### Computed work function and density of states near the Fermi level for a set of films with (100) faces that contain germanium

The table lists the work function and density of states near the Fermi level of 7 films with (100) faces that contain germanium. All values were calculated with PBE in SIESTA 5.4.2. The crystal structures were relaxed beforehand with PBEsol.

| crystal | crystal structure | film | work function (eV) | DOS within 0.2 eV of the Fermi level (states/eV per atom) |
|---|---|---|---|---|
| Si3Ge2C(100) | Imm2 | 5.4 Å | 4.8 | 0.4 |
| GeC3(100) | Imm2 | 7.1 Å | 4.8 | 0.1 |
| MoSiGe(100) | Pnma | 12.4 Å | 4.8 | 0.4 |
| NiGe(100) | Pnma | 8.0 Å | 4.4 | 0.6 |
| Pd2SiGe(100) | P2_1 | 9.9 Å | 4.4 | 0.3 |
| Mn2SiGe(100) | P2_1 | 13.7 Å | 4.1 | 0.6 |
| LaPd2Ge2(100) | I4/mmm | 4.3 Å | 3.7 | 0.8 |

Of the crystals listed, LaPd2Ge2(100) has the highest density of states near the Fermi level, at 0.8 states/eV per atom. The lowest density of states near the Fermi level belongs to GeC3(100), at 0.1 states/eV per atom. Crystals with a larger work function tend to have a lower density of states near the Fermi level. A counterexample is found in Si3Ge2C(100) and Pd2SiGe(100). With 4.8 eV against 4.4 eV, Si3Ge2C(100) has the larger work function. With 0.4 states/eV per atom against 0.3 states/eV per atom, its density of states near the Fermi level is still higher than that of Pd2SiGe(100).